### A table of mean nearest-neighbour distance, bulk modulus and band gap for crystals that contain rubidium

This table collects calculated mean nearest-neighbour distance, bulk modulus and band gap for 10 crystals that contain rubidium, obtained with PBEsol in Quantum ESPRESSO 7.5.

| crystal | mean nearest-neighbour distance (Å) | bulk modulus (GPa) | band gap (eV) |
|---|---|---|---|
| RbK3F4 (Pm-3m) | 2.69 | 33 | 5.79 |
| Cs3RbCl4 (Im-3m) | 3.49 | 19 | 4.99 |
| RbBi2 (cubic Laves) | 3.57 | 34 | 0.00 |
| Rb4Br3F (Pm-3m) | 3.33 | 15 | 3.99 |
| Rb4Cl3F (Pm-3m) | 3.19 | 18 | 4.54 |
| CsRbI2 (P-3m1) | 3.70 | 10 | 3.79 |
| Rb2InAgBr6 (Fm-3m) | 2.92 | 29 | 0.00 |
| RbC8 (P6/mmm) | 1.62 | 103 | 0.00 |
| Cs3RbI4 (Im-3m) | 3.87 | 13 | 3.51 |
| Rb2TaNbO6 (P4/mmm) | 2.17 | 195 | 1.52 |

- Cs3RbI4 has the largest mean nearest-neighbour distance in the table, 3.87 Å, and RbC8 has the smallest, 1.62 Å.
- Crystals with a larger mean nearest-neighbour distance mostly have a lower bulk modulus.
- RbBi2 and Rb4Cl3F break the pattern. The mean nearest-neighbour distance is 3.57 Å for RbBi2 and 3.19 Å for Rb4Cl3F, yet the bulk modulus of RbBi2, 34 GPa, is higher than the 18 GPa of Rb4Cl3F.